**Surface energy and mean nearest-neighbour distance of films with (11-20) faces**

Below you will find 8 films with (11-20) faces with their surface energy and mean nearest-neighbour distance, all of them computed with CHGNet 0.3.0 in the chgnet package.

| crystal | crystal structure | film | surface energy (J/m²) | mean nearest-neighbour distance (Å) |
|---|---|---|---|---|
| FeCo3(11-20) | P-6m2 | 7.4 Å | 1.68 | 2.410 |
| Ti2SnC(11-20) | P6_3/mmc | 4.8 Å | 1.51 | 2.251 |
| AuPd(11-20) | R-3m | 7.2 Å | 0.82 | 2.765 |
| LiCoO2(11-20) | R-3m | 4.3 Å | 0.78 | 1.880 |
| CdO(11-20) | wurtzite | 5.5 Å | 0.58 | 2.151 |
| CoAg(11-20) | WC type | 8.1 Å | 0.53 | 2.489 |
| RbLaO2(11-20) | R-3m | 3.8 Å | 0.43 | 2.360 |
| AlGaSbP(11-20) | P3m1 | 8.2 Å | 0.28 | 2.425 |

FeCo3(11-20) has the highest surface energy in the table, 1.68 J/m², and AlGaSbP(11-20) the lowest, 0.28 J/m². The surface energy does not follow the mean nearest-neighbour distance in any obvious pattern here. FeCo3(11-20) and AlGaSbP(11-20) are a useful pair here: almost the same mean nearest-neighbour distance (2.410 Å versus 2.425 Å), but a clearly different surface energy (1.68 J/m² versus 0.28 J/m²).